Calculations with rev-vdW-DF2 in VASP gave density, elastic constant C12 and elastic constant C13 for 8 crystals of the CdI2 type. The table collects the results.

| crystal | density (g/cm³) | C12 (GPa) | C13 (GPa) |
|---|---|---|---|
| CoCl2 | 3.6 | 31.8 | 11 |
| TiS2 | 3.3 | 28.7 | 11 |
| TiSe2 | 5.3 | 25.4 | 16 |
| TiTe2 | 6.3 | 21.4 | 18 |
| HfTe2 | 8.1 | 14.4 | 12 |
| PdO2 | 6.7 | 82.9 | 30 |
| MgCl2 | 2.4 | 18.5 | 8 |
| ZrTe2 | 6.4 | 14.5 | 13 |

The density ranges from 2.4 g/cm³ for MgCl2 to 8.1 g/cm³ for HfTe2. The table shows a tendency. As the elastic constant C13 grows, the density mostly grows as well.

The tendency fails for TiTe2 and HfTe2. The elastic constant C13 is 18 GPa for TiTe2 and 12 GPa for HfTe2. The density is 6.3 g/cm³ for TiTe2 and 8.1 g/cm³ for HfTe2, so that of TiTe2 is lower. The series TiS2 3.3 g/cm³, TiSe2 5.3 g/cm³, TiTe2 6.3 g/cm³ differs in one element only, taken from one group. Each step down raises the density. In the table, 3 crystals contain tellurium. Their mean density is 6.9 g/cm³, against 4.3 g/cm³ for the rest.